This page collects the calculated shear modulus and linear thermal expansion coefficient at 300 K of 12 crystals that contain rhodium, obtained with PBEsol in VASP 6.6.1.

```
crystal     structure  shear modulus (GPa)  linear thermal expansion at 300 K (×10⁻⁶/K)
Mg2AuRh        P4/mmm                55.46                                         13.5
Li2AlRh         F-43m                40.13                                         13.5
Au3Rh      Cu3Au type                32.39                                         12.0
BaRh2P2        I4/mmm                53.52                                         10.9
Sc3Au2Rh        P-3m1                36.74                                         10.7
Al3PtRhIr        P4mm                88.63                                         10.2
Pd3Rh      Cu3Au type                78.44                                          9.7
Al4NiRh3        Im-3m                48.77                                          9.6
Al3NiRhRu        P4mm               112.34                                          8.9
Be2AlRh3        P-3m1               116.11                                          8.5
LaRh3B          Pm-3m                71.92                                          8.1
PtRh3      Cu3Au type               155.46                                          7.8
```

At 155.46 GPa, the shear modulus of PtRh3 is the highest in the table. At 32.39 GPa, that of Au3Rh is the lowest. On the whole, the linear thermal expansion coefficient at 300 K is smaller where the shear modulus is higher. Compare Mg2AuRh and Sc3Au2Rh: the shear modulus of Mg2AuRh is higher (55.46 GPa against 36.74 GPa), but its linear thermal expansion coefficient at 300 K is larger (13.5 ×10⁻⁶/K against 10.7 ×10⁻⁶/K). Al3PtRhIr also deviates. Its shear modulus of 88.63 GPa is higher than the 48.77 GPa of Al4NiRh3, but its linear thermal expansion coefficient at 300 K of 10.2 ×10⁻⁶/K is larger than the 9.6 ×10⁻⁶/K of Al4NiRh3. Averaged over the 3 crystals that contain gold, the shear modulus is 41.53 GPa. For the others it is 85.04 GPa.